Below: elastic constant C33, density and elastic constant C44 for 9 crystals of four elements, as calculated with PET-OMat-S in UPET 0.3.1. The mean atomic mass was added from the formula and did not come from the calculations.

| crystal | structure | C33 (GPa) | density (g/cm³) | C44 (GPa) | mean atomic mass (u) |
|---|---|---|---|---|---|
| TiNbAl2Pt4 | P4/mmm | 305 | 13.02 | 59 | 122 |
| Hf3Co3SiGe2 | P-62m | 278 | 10.95 | 113 | 98 |
| GaAgHg2S4 | I-42m | 66 | 5.99 | 25 | 88 |
| MnFe6NiPt2 | P4mm | 170 | 11.35 | 96 | 84 |
| ZrHfTaN3 | P3m1 | 363 | 11.87 | 171 | 82 |
| Mg6CdTe4Se3 | R3m | 64 | 3.80 | 11 | 72 |
| CoIrRuSi6 | P3m1 | 213 | 6.58 | 58 | 58 |
| YAlGa2N4 | P-42m | 203 | 4.96 | 72 | 39 |
| MnGa2SiO6 | P-6m2 | 120 | 4.78 | 40 | 32 |

A higher elastic constant C33 tended to go with a higher elastic constant C44 in this table. Against this tendency, the elastic constant C44 of TiNbAl2Pt4 (59 GPa) was lower than that of MnFe6NiPt2 (96 GPa), even though TiNbAl2Pt4 had the higher elastic constant C33 (305 GPa against 170 GPa). ZrHfTaN3 came out with the highest elastic constant C44 (171 GPa), while Mg6CdTe4Se3 had the lowest elastic constant C44 (11 GPa).